# Computed values of densities of states near the Fermi level for crystals that contain oxygen

Calculations with r2SCAN in VASP 6.6.1 were carried out for 11 crystals that contain oxygen, and the resulting densities of states near the Fermi level are tabulated below. Before the values were computed, the structures were relaxed with PBEsol. No calculation is needed for the mean atomic mass, which is determined by the formula of each crystal.

| crystal | mean atomic mass (u) | DOS within 0.2 eV of the Fermi level (states/eV per atom) |
|---|---|---|
| AuO2 (I4_1/amd) | 76.3 | 0.31 |
| SrCuPbO4 (I4mm) | 60.3 | 0.30 |
| NbO (Pm-3m) | 54.5 | 0.33 |
| TeO2 (rutile) | 53.2 | 0.03 |
| LiOsO3 (R3c) | 49.0 | 0.53 |
| OsTcO6 (P4/mmm) | 47.9 | 0.29 |
| Zr2SiO3 (P-6m2) | 43.1 | 0.49 |
| AlFeSb2O6 (C2/m) | 42.2 | 0.27 |
| NbO2 (I4_1/amd) | 41.6 | 0.23 |
| SrZrTi2O6 (P4/mmm) | 37.1 | 0.49 |
| V2O3 (R-3m) | 30.0 | 0.39 |

If the crystals are sorted by mean atomic mass, the values of density of states near the Fermi level show no recognisable trend. Of the crystals listed, LiOsO3 has the highest density of states near the Fermi level (0.53 states/eV per atom), while TeO2 has the lowest density of states near the Fermi level (0.03 states/eV per atom).